This table gives calculated values of the maximum zone-centre phonon frequency without LO shift, elastic constant C44, bulk modulus and mean nearest-neighbour distance for 14 crystals of three elements, obtained with PET-MAD-S 1.6+D3(BJ) in UPET.

```
crystal           structure  max. phonon at Γ, no LO shift (cm⁻¹)  C44 (GPa)  bulk modulus (GPa)  mean nearest-neighbour distance (Å)
CdHgI4                P-4m2                                162.73       7.00               13.72                               2.8138
Ga2InSb3               P3m1                                222.99      20.79               47.88                               2.6799
Cd2BrCl3               P3m1                                234.07       6.71               23.03                               2.6660
Sb2Te2S                P3m1                                240.85      21.48               34.54                               2.9127
Sn4Se3S5               P3m1                                354.41      10.79               38.06                               2.6200
AlIn6As7                R3m                                367.93      22.41               59.79                               2.5847
Zn2PBr                  R3m                                372.75      10.94               40.50                               2.3481
TiSnS4                 P3m1                                386.36       8.58               40.76                               2.4958
Al3Ga5Te8              P3m1                                393.30       9.18               24.84                               2.5631
Al3Ga5S8               P3m1                                444.80       9.41               37.94                               2.3200
NaCdF3     cubic perovskite                                491.89      10.37               68.44                               2.3440
YSc2N3                P-3m1                                644.93     154.15              176.20                               2.2881
YAlN2                  R-3m                                681.44     121.82              191.82                               2.1949
SiSnC2                  R3m                                826.84     104.05              175.57                               1.9472
```

Crystals with a higher bulk modulus tend to have a higher elastic constant C44. The tendency does not hold for TiSnS4 and Sb2Te2S. The bulk modulus of TiSnS4, 40.76 GPa, is higher than that of Sb2Te2S, 34.54 GPa, but its elastic constant C44, 8.58 GPa, is lower than the 21.48 GPa of Sb2Te2S. Another exception is NaCdF3. Its bulk modulus of 68.44 GPa is higher than the 47.88 GPa of Ga2InSb3, yet its elastic constant C44, 10.37 GPa, is lower than that of Ga2InSb3 (20.79 GPa).